### Table of minimum direct gap and density for crystals that contain hydrogen

What follows are calculated minimum direct gap and density for 17 crystals that contain hydrogen. I did the calculations in CP2K at the LDA level.

| crystal | structure | minimum direct gap (eV) | density (g/cm³) |
|---|---|---|---|
| LaH2F | P6/mmm | 1.78 | 4.0 |
| GaHO2 | Pmn2_1 | 3.61 | 5.6 |
| GaHO2 | Pnnm | 3.61 | 5.6 |
| Mg3H4Se5 | P-3m1 | 2.36 | 3.7 |
| CdGeH2O4 | Pm | 1.65 | 6.0 |
| CaGeH2O4 | I-42d | 4.65 | 3.8 |
| SiH | P-3m1 | 2.11 | 1.6 |
| AgHF2 | R-3m | 0.99 | 4.6 |
| SnH4N2F2 | C2/m | 3.48 | 4.0 |
| CdSnH2O4 | Pm | 1.15 | 6.4 |
| Al3GaH12 | R-3m | 2.95 | 1.5 |
| Si3H | P-3m1 | 1.40 | 2.1 |
| MgAl2H8 | P-3m1 | 4.64 | 1.1 |
| ZrH4 | Cmcm | 1.21 | 3.4 |
| CaMgHN | I4_1md | 1.53 | 2.5 |
| TiCdH2O4 | Pm | 2.45 | 5.2 |
| CdH2O2 | P-3m1 | 1.95 | 5.2 |

Of all the crystals here, CaGeH2O4 has the largest minimum direct gap, 4.65 eV, and AgHF2 the smallest minimum direct gap, 0.99 eV. I can't find any clear relation between density and minimum direct gap in this table. Split by whether they contain gallium, the crystals give mean minimum direct gaps of 3.39 eV (those 3) and 2.24 eV (the rest).

With LDA, calculated volumes usually come out slightly too small, so the densities are slightly too high.